**Table of formation energy, density and volume per atom for crystals of space group Pm**

Calculations with PBE in VASP gave the formation energy, density and volume per atom of 16 crystals of space group Pm shown in the table.

\begin{tabular}{lrrr}
\hline
crystal & formation energy (eV/atom) & density (g/cm³) & volume per atom (Å³) \\
\hline
NiPdPt6Si8 & -0.632 & 10.833 & 14.948 \\
Li6WSiO8 & -2.351 & 3.635 & 10.893 \\
HfTi2IrSi4 & -0.624 & 7.915 & 15.178 \\
Ta3VB4 & -0.790 & 12.151 & 10.882 \\
LaLu2BiO6 & -2.836 & 8.916 & 14.785 \\
Pt3RuSi3Ge & -0.623 & 11.440 & 15.300 \\
AlGa5Sb3As2P & -0.235 & 4.858 & 26.253 \\
YAl2InN4 & -0.952 & 4.843 & 13.445 \\
In2Ag5AuO4 & -0.204 & 7.111 & 20.043 \\
Al5InN6 & -1.091 & 4.032 & 11.454 \\
ZrHfAs2P2 & -0.872 & 7.434 & 17.926 \\
Al2GaInP4 & -0.456 & 3.398 & 22.135 \\
Cu2AgSn & 0.044 & 8.982 & 16.346 \\
Ta2Nb4HgSn & 0.041 & 11.678 & 18.714 \\
Ta4Nb2CN5 & -1.057 & 11.774 & 11.654 \\
Ni3PdSi4 & -0.492 & 6.325 & 12.957 \\
\hline
\end{tabular}

A larger volume per atom mostly goes with a higher formation energy. LaLu2BiO6 departs from the tendency relative to Ta3VB4: volume per atom 14.785 Å³ against 10.882 Å³, formation energy -2.836 eV/atom against -0.790 eV/atom. Its formation energy is thus lower although its volume per atom is larger. The largest value of volume per atom belongs to AlGa5Sb3As2P (26.253 Å³), the smallest to Ta3VB4 (10.882 Å³). With volume per atom values of 10.893 Å³ and 10.882 Å³, Li6WSiO8 and Ta3VB4 are close in volume per atom. Their formation energy differs clearly: -2.351 eV/atom against -0.790 eV/atom.

Volumes from PBE tend to be slightly above measured values, so the densities are slightly low.